## Computed change in volume per atom, substitution energy and distance to the site's neighbours for a set of point defects in crystals that contain tantalum

The table below lists the change in volume per atom, substitution energy and distance to the site's neighbours of 6 point defects in crystals that contain tantalum, all calculated with PBEsol in the unnamed code.

| crystal | crystal structure | defect | change in volume (%) | substitution energy (eV) | mean distance to neighbours (Å) |
|---|---|---|---|---|---|
| LiTaO3 | R3c | Ga-doped, cell of 40 atoms | 1.284 | 4.33 | 2.0417 |
| TaP | I4_1md | Zr-doped, cell of 36 atoms | 0.760 | -0.44 | 2.5620 |
| Ti3Ta3Al2C4 | P-3m1 | Zr-doped, cell of 48 atoms | 0.713 | 0.15 | 2.2691 |
| Ta4NbN5 | P-6m2 | Zr-doped, cell of 40 atoms | 0.562 | -0.24 | 2.2637 |
| TiTaC2 | R-3m | V-doped, cell of 32 atoms | -1.225 | 0.58 | 2.1516 |
| Sr6TaO8 | Fm-3m | Ca-doped, cell of 30 atoms | -1.496 | -0.18 | 2.4567 |

The substitution energy spans a range from -0.44 eV for Zr-doped TaP to 4.33 eV for Ga-doped LiTaO3. As a rule, crystals with a larger distance to the site's neighbours tend to have a lower substitution energy, though the tendency is not strict. Compare Zr-doped Ti3Ta3Al2C4 with Zr-doped Ta4NbN5. Although Zr-doped Ti3Ta3Al2C4 has the larger distance to the site's neighbours (2.2691 Å versus 2.2637 Å), its substitution energy of 0.15 eV is higher than that of Zr-doped Ta4NbN5, which is -0.24 eV.

The energies listed are for neutral defects, where atoms are exchanged with the pure elements.